Below you'll find the volumes per atom of 7 crystals of space group R-3m that contain sulfur. Everything was calculated in UPET 0.3.1 at the PET-OMat-S level. The mean atomic mass is fixed by the formula alone and isn't an output of the calculations.

```
crystal,volume per atom (Å³),mean atomic mass (u)
Ba2SeS,35.469,96.4
Sr2SeS,29.556,71.6
Co3Sn2S2,15.759,68.3
Ca2SeS,24.911,47.8
Mg2SeS,19.329,39.9
CaTi4S8,21.301,37.5
LiVS2,14.822,30.5
```

- There's a general trend here: the higher the mean atomic mass, the larger the volume per atom, more or less.
- It doesn't hold for Co3Sn2S2 compared with CaTi4S8. Its mean atomic mass is higher (68.3 u against 37.5 u), yet its volume per atom, at 15.759 Å³, is smaller than that of CaTi4S8, at 21.301 Å³.
- Volume per atom increases step by step as one element moves down its group: Mg2SeS 19.329 Å³, Ca2SeS 24.911 Å³, Sr2SeS 29.556 Å³, Ba2SeS 35.469 Å³.